## Table: Fermi velocity and density of states near the Fermi level for elemental crystals

Below are the Fermi velocity and density of states near the Fermi level of 10 elemental crystals. None of these numbers comes from experiment. They were all calculated in FLEUR MaX-R8.1 at the WC level. Before these calculations, each structure was relaxed with r2SCAN.

| crystal | structure | mean Fermi velocity (×10⁵ m/s) | DOS within 0.2 eV of the Fermi level (states/eV per atom) |
|---|---|---|---|
| La | bcc | 2.844 | 3.0 |
| V | bcc | 3.948 | 1.8 |
| Rh | I4/mmm | 5.213 | 1.5 |
| Cs | bcc | 5.576 | 1.3 |
| Ir | fcc | 7.886 | 0.9 |
| Cu | hcp | 9.506 | 0.3 |
| Cu | fcc | 10.847 | 0.3 |
| Ag | R-3m | 12.847 | 0.3 |
| Cd | hcp | 14.104 | 0.2 |
| Sn | bcc | 14.556 | 0.6 |

The density of states near the Fermi level and the Fermi velocity tend to move in opposite directions in this table. A crystal with a higher density of states near the Fermi level will most often have a lower Fermi velocity. A few may break the pattern. Here is a case that breaks the rule. Sn has a density of states near the Fermi level of 0.6 states/eV per atom, Cu (hcp) one of 0.3 states/eV per atom. So the density of states near the Fermi level is higher for Sn. Its Fermi velocity is 14.556 ×10⁵ m/s, though, and that is higher than 9.506 ×10⁵ m/s for Cu (hcp).